Calculations with PBE, performed in VASP 6.6.1, provide the density of states near the Fermi level and maximum atomic spin moment of the 10 crystals that contain nickel gathered in the following table.

```
crystal             DOS within 0.2 eV of the Fermi level (states/eV per atom)  max. spin moment of an atom (μB)
CoNiSi2 (Pmm2)                                                            0.4                               0.4
MnFeNi4Pt2 (P-4m2)                                                        0.7                               3.6
TiFeCoNi (P4mm)                                                           0.9                               2.1
MnFeNiCu (Pmmm)                                                           0.9                               3.1
FeNiPt2 (Pmmm)                                                            1.1                               3.0
CrNi6Mo (Pmm2)                                                            1.1                               1.8
CoNiO2 (P4/mmm)                                                           1.3                               2.4
CoNi6Pd (P4/mmm)                                                          1.4                               1.8
Ni2Pd (Immm)                                                              1.7                               0.7
FeNi9 (P-6m2)                                                             1.7                               2.5
```

Within this table, the density of states near the Fermi level and the maximum atomic spin moment show no clear relation to each other.